# Crystals of space group P3m1 that contain sulfur: volume per atom and band gap

Below are calculated volume per atom and band gap for 20 crystals of space group P3m1 that contain sulfur. Method: r2SCAN, program: VASP 6.6.1. The mean atomic mass is simply taken from each formula and isn't part of the calculated results.

```
crystal,mean atomic mass (u),volume per atom (Å³),band gap (eV)
ZnCuS2,48.3,18.43,0.0
Zn2Hg2TeS3,94.5,24.84,0.0
Hg6TeSeS4,128.2,28.24,0.0
MgZn2Se2S,57.5,18.43,0.3
Zn2HgSeS2,79.1,22.56,0.5
ZnPbSeS,95.9,27.68,0.8
Zn3Cd3Te5S,100.3,30.16,0.9
Cd3SeS2,80.1,26.57,1.2
ZnPb3Se2S2,113.6,31.81,1.3
MgZnHgS3,64.4,22.65,1.3
Zn3Be2HgS6,50.6,18.78,1.3
MnZnS2,46.1,20.89,1.4
CdPbS2,95.9,29.95,1.5
Zn3Se2S,64.4,21.64,1.9
Mg3TeSeS,51.9,27.23,2.1
MgZnCdS3,49.7,22.49,2.3
MgZn2SeS2,49.7,21.60,2.3
MgZn3SeS3,49.4,21.11,2.4
Zn2BeS3,39.3,17.85,3.4
Mg3SeS2,36.0,23.73,3.4
```

The largest volume per atom belongs to ZnPb3Se2S2 (31.81 Å³), the smallest to Zn2BeS3 (17.85 Å³). Crystals with a larger volume per atom mostly have a higher mean atomic mass as well, though not in every case. Compare Mg3SeS2 and MgZn2Se2S: Mg3SeS2 has a volume per atom of 23.73 Å³ and MgZn2Se2S one of 18.43 Å³, so Mg3SeS2 has the larger volume per atom. Its mean atomic mass is lower, though: 36.0 u for Mg3SeS2, 57.5 u for MgZn2Se2S. 3 of the crystals contain lead. Their volume per atom averages 29.81 Å³, while the others come to 22.78 Å³. ZnPbSeS and Mg3TeSeS are close in volume per atom, 27.68 Å³ against 27.23 Å³. In mean atomic mass they sit well apart, 95.9 u against 51.9 u.